**Volume per atom and density in crystals that contain gallium**

We calculated the volume per atom and density of 8 crystals that contain gallium. The method was PBEsol. The program was VASP 6.6.1. The results are collected in the table below. The mean atomic mass was not computed by the program. It is simply worked out from the formula.

```
crystal      structure  mean atomic mass (u)  volume per atom (Å³)  density (g/cm³)
AlGa6InN8        P-42m                  42.0                  11.7            5.958
Ga5As3P2           R3m                  63.5                  21.6            4.883
ScGaN2            C2/m                  35.7                  10.4            5.699
Ga6AgIr          P-6m2                  89.8                  17.1            8.706
Al3Ga3As2N4       Amm2                  41.3                  14.8            4.649
GaAu2Sb         Pmn2_1                 146.4                  19.9           12.223
V4GaS8           F-43m                  40.8                  16.7            4.047
Ga3AlN4           R-3m                  36.5                   9.1            6.642
```

A pattern appears when we sort by mean atomic mass. As the mean atomic mass becomes higher, the volume per atom mostly becomes larger. Some crystals may break the pattern. Take AlGa6InN8 and V4GaS8 as a counterexample. Their mean atomic mass values are 42.0 u and 40.8 u. Their volume per atom values are 11.7 Å³ and 16.7 Å³. So AlGa6InN8 has the higher mean atomic mass, but its volume per atom is smaller. Now split the table into two groups. 4 crystals contain nitrogen. Their mean volume per atom is 11.5 Å³. The remaining crystals have a mean volume per atom of 18.8 Å³. Let us start with the volume per atom. Ga5As3P2 has the largest volume per atom in the table, at 21.6 Å³. Ga3AlN4 has the smallest, at 9.1 Å³.